Crystals that contain lanthanum compared by density and formation energy

This table covers 12 crystals that contain lanthanum. For each, it gives the density and formation energy, calculated with rev-vdW-DF2 in CP2K.

| crystal | structure | density (g/cm³) | formation energy (eV/atom) |
|---|---|---|---|
| La4Se3S | Pm-3m | 6.185 | -2.08 |
| La3PbTe4 | Pm-3m | 6.763 | -1.26 |
| LaYAl4Rh6 | P6/mmm | 7.617 | -0.87 |
| LaYGa4Rh6 | P6/mmm | 8.902 | -0.77 |
| LaRhGe3 | I4mm | 7.411 | -0.72 |
| LaAlSi | I4_1md | 4.688 | -0.70 |
| LaPb3Te4 | Pm-3m | 7.362 | -0.68 |
| LaSn3 | Cu3Au type | 7.090 | -0.55 |
| LaSn2Pb | P4/mmm | 8.124 | -0.51 |
| LaIr3 | R-3m | 15.912 | -0.46 |
| LaYRh6Sn4 | P6/mmm | 8.936 | -0.44 |
| LaPb3 | Cu3Au type | 10.074 | -0.44 |

In most cases, a higher density goes with a higher formation energy. Compare LaYGa4Rh6 with LaSn3. The density of LaYGa4Rh6 is higher, at 8.902 g/cm³ against 7.090 g/cm³. But its formation energy is lower, at -0.77 eV/atom against -0.55 eV/atom.